Here I collect 7 crystals that contain niobium together with their density and formation energy. All values come from my own r2SCAN calculations in the unnamed plane-wave code.

| crystal | density (g/cm³) | formation energy (eV/atom) |
|---|---|---|
| NbMo5 (P2/m) | 9.919 | -0.055 |
| NbAl6W (P4/mmm) | 5.948 | -0.311 |
| Ta2NbN3 (P-62c) | 12.057 | -1.350 |
| Nb3P (I-42m) | 7.799 | -0.683 |
| Ba3Sr2Ta2Nb2O15 (P3m1) | 6.803 | -3.259 |
| BaNbSbO6 (P312) | 5.229 | -2.552 |
| TaNb3Se8 (P2/m) | 6.721 | -0.785 |

Here density and formation energy do not follow each other in any obvious way. At one end of the range in formation energy stands NbMo5 with -0.055 eV/atom, at the other Ba3Sr2Ta2Nb2O15 with -3.259 eV/atom. The density hardly separates Ba3Sr2Ta2Nb2O15 from TaNb3Se8, at 6.803 g/cm³ and 6.721 g/cm³, while the formation energy does, at -3.259 eV/atom and -0.785 eV/atom.